# Calculated lattice parameter c, Young's modulus and volume per atom for crystals of the NiAs type

Below, lattice parameter c, Young's modulus and volume per atom for 8 crystals of the NiAs type. All of it was calculated in UPET at the PET-OMAD-S level.

| crystal | c (Å) | Young's modulus (GPa) | volume per atom (Å³) |
|---|---|---|---|
| InN | 5.64 | 118.0 | 12.973 |
| NbP | 6.68 | 261.8 | 15.562 |
| ScSe | 6.59 | 105.0 | 19.912 |
| ZrSi | 6.96 | 111.2 | 19.919 |
| RhBi | 5.63 | 115.9 | 20.552 |
| InP | 6.62 | 62.1 | 20.741 |
| InAu | 5.50 | 45.4 | 21.967 |
| InAs | 6.83 | 42.9 | 23.044 |

The lattice parameter c spans from InAu, at 5.50 Å, to ZrSi, at 6.96 Å. Sorting by lattice parameter c does not put the Young's modulus in any recognisable order. InN 5.64 Å, InP 6.62 Å, InAs 6.83 Å: going down the group, the lattice parameter c rises at every step.